The table below gives the distance to the site's neighbours and change in volume per atom of 10 point defects in crystals that contain molybdenum. I calculated all values with PET-OMat-S+D3(BJ) in UPET.

```
crystal	crystal structure	defect	mean distance to neighbours (Å)	change in volume (%)
MoSe2	P6_3/mmc	Bi-doped, −3% biaxial strain in the (0001) plane, cell of 24 atoms	2.79	2.5
WMoSe3S	Cm	Sb-doped, cell of 24 atoms	2.75	1.9
WMoSe2S2	P3m1	12.5% Sb	2.77	1.1
MoSeS	P-3m1	Sb-doped, cell of 24 atoms	2.75	1.1
WMoTe2Se2	P3m1	Bi-doped, cell of 24 atoms	2.86	0.2
Mo2TeSe2S	P-3m1	Cl-doped, cell of 36 atoms	2.47	-0.4
MoTe4Br	P-1	Cl-doped, cell of 24 atoms	2.67	-0.7
WMoS4	P-6m2	V-doped, −1% biaxial strain in the (0001) plane, cell of 24 atoms	2.34	-0.8
MoS2	P6_3/mmc	Cr-doped, cell of 24 atoms	2.31	-1.3
Mo2SeS3	Pmn2_1	16.7% P	2.43	-3.7
```

Where one crystal has a larger change in volume per atom than another, its distance to the site's neighbours is in most cases larger too. Compared with Bi-doped WMoTe2Se2, Sb-doped WMoSe3S has a larger change in volume per atom, 1.9 % against 0.2 %. Its distance to the site's neighbours, however, is smaller: 2.75 Å for Sb-doped WMoSe3S and 2.86 Å for Bi-doped WMoTe2Se2.